This section collects longitudinal speed of sound, Young's modulus, density and bulk modulus for 13 crystals that contain silver. The values are results of PBEsol calculations carried out with VASP.

| crystal | structure | longitudinal speed of sound (km/s) | Young's modulus (GPa) | density (g/cm³) | bulk modulus (GPa) |
|---|---|---|---|---|---|
| NaAgCl2 | R3m | 3.109 | 8.1 | 3.09 | 26.12 |
| LiNbAg2S4 | P-42m | 3.179 | 27.6 | 3.51 | 21.15 |
| NaAgF3 | cubic perovskite | 4.647 | 36.0 | 4.01 | 69.63 |
| CuAg3Br4 | P-43m | 2.962 | 15.5 | 5.45 | 40.58 |
| YZnAgP2 | P3m1 | 5.120 | 110.6 | 5.77 | 94.69 |
| InAgSe2 | I-42d | 3.555 | 39.4 | 5.79 | 54.05 |
| In2Ag2Te3Se | C2 | 3.316 | 39.2 | 5.98 | 46.49 |
| Cs2AgAuO2 | Fmmm | 2.456 | 25.5 | 6.36 | 25.63 |
| AgAsN2 | I-42d | 5.463 | 119.3 | 6.87 | 146.92 |
| AlAg | WC type | 4.726 | 97.5 | 6.92 | 106.17 |
| Ag3Pd3Sn2 | Pmm2 | 4.067 | 91.2 | 10.93 | 136.68 |
| AgPd3 | Cmmm | 4.686 | 160.6 | 11.83 | 180.42 |
| Ag3Pt | I4/mmm | 3.973 | 119.5 | 13.37 | 152.82 |

- There is a general tendency for the density to be higher in crystals whose bulk modulus is higher.
- Against this trend, NaAgF3 has a higher bulk modulus than Cs2AgAuO2 (69.63 GPa versus 25.63 GPa), and still the density of NaAgF3 is lower: 4.01 g/cm³ against 6.36 g/cm³.
- At the upper end of the density column stands Ag3Pt with 13.37 g/cm³. At the lower end stands NaAgCl2 with 3.09 g/cm³.